Films that contain aluminium: band gap, electron affinity and ionisation energy

Listed here are 9 films that contain aluminium and their band gap, electron affinity and ionisation energy, each value calculated by VASP with PBEsol+D3(BJ). Relaxation of the structures was done earlier, with PBEsol.

```
crystal                 crystal structure                    film  band gap (eV)  electron affinity (eV)  ionisation energy (eV)
Al2Ga2In2Sb3As3(10-10)                  –  7 Å, Sb at the surface            0.1                   3.915                     4.1
AlGaAsN(11-20)                       P3m1                  10.6 Å            0.3                   4.184                     4.5
Al3InSb3As(11-20)                     R3m                  17.3 Å            0.4                   4.267                     4.7
AlGaInAs3(10-10)                        –  7 Å, As at the surface            0.9                   4.047                     4.9
AlGa3In2As6(10-10)                   P31m                  12.3 Å            1.0                   3.992                     5.0
AlBN2(11-20)                         P3m1                   7.1 Å            2.5                   2.537                     5.0
GaAlAs2(010)                       Pmc2_1                  20.8 Å            1.1                   3.991                     5.1
AlGaInP3(11-20)                      P3m1                   9.9 Å            1.0                   4.427                     5.4
AlN(10-10)                       wurtzite                  13.5 Å            2.7                   3.022                     5.7
```

Ionisation energy tends to be higher where band gap is larger. Compare AlBN2(11-20) and AlGaInP3(11-20). AlBN2(11-20) has a larger band gap (2.5 eV vs 1.0 eV), but its ionisation energy is lower: 5.0 eV vs 5.4 eV.